For 8 point defects in crystals that contain silicon we calculated the maximum atomic spin moment and maximum gap near the Fermi level with WC, running GPAW, and the results are summarised below. Before the calculations, the structures were relaxed using r2SCAN.

```json
[
  {"crystal": "SiO2", "crystal structure": "I-42d", "defect": "Si vacancy, cell of 23 atoms", "max. spin moment of an atom (μB)": 0.51, "max. gap near the Fermi level (eV)": 4.660},
  {"crystal": "TiSiO4", "crystal structure": "F-43m", "defect": "Ga-doped, cell of 24 atoms", "max. spin moment of an atom (μB)": 0.05, "max. gap near the Fermi level (eV)": 4.183},
  {"crystal": "SiC", "crystal structure": "Cm", "defect": "Sb-doped, cell of 32 atoms", "max. spin moment of an atom (μB)": 0.09, "max. gap near the Fermi level (eV)": 1.093},
  {"crystal": "Si2GeN4", "crystal structure": "Pm", "defect": "6.25% C", "max. spin moment of an atom (μB)": 0.24, "max. gap near the Fermi level (eV)": 1.915},
  {"crystal": "Zr3Si3N8", "crystal structure": "R3", "defect": "Ge-doped, cell of 28 atoms", "max. spin moment of an atom (μB)": 0.10, "max. gap near the Fermi level (eV)": 0.576},
  {"crystal": "Si", "crystal structure": "Cmcm", "defect": "Mo-doped, cell of 36 atoms", "max. spin moment of an atom (μB)": 1.39, "max. gap near the Fermi level (eV)": 0.225},
  {"crystal": "Si3N4", "crystal structure": "I-43d", "defect": "Al-doped, cell of 28 atoms", "max. spin moment of an atom (μB)": 0.03, "max. gap near the Fermi level (eV)": 3.897},
  {"crystal": "Li2SiO3", "crystal structure": "Cmc2_1", "defect": "Al-doped, cell of 36 atoms", "max. spin moment of an atom (μB)": 0.22, "max. gap near the Fermi level (eV)": 5.005}
]
```

Al-doped Li2SiO3 has the largest maximum gap near the Fermi level in the table (5.005 eV), and Mo-doped Si the smallest maximum gap near the Fermi level (0.225 eV). The maximum atomic spin moment and the maximum gap near the Fermi level do not appear to be related here in any clear way. The mean maximum gap near the Fermi level is 4.616 eV for the 3 crystals that contain oxygen and 1.541 eV for the others.